# Crystals of three elements: maximum atomic spin moment and band gap

This table records the maximum atomic spin moment and band gap calculated for 6 crystals of three elements. VASP was used with PBE+U throughout. The mean atomic mass was taken from the formula and was not calculated.

```
crystal	max. spin moment of an atom (μB)	band gap (eV)	mean atomic mass (u)
GaFe2O4 (spinel)	4.15	0.0	35
CdCu3O4 (P3m1)	0.72	0.0	46
MgMnTe2 (P-4m2)	4.59	2.3	84
NaCrO2 (R-3m)	2.97	2.9	27
ZrMnO3 (R3c)	4.64	3.7	39
RbNiF3 (cubic perovskite)	1.86	5.5	40
```

No clear relation between the maximum atomic spin moment and the band gap was seen in this table. The maximum atomic spin moment ranged from 0.72 μB for CdCu3O4 to 4.64 μB for ZrMnO3.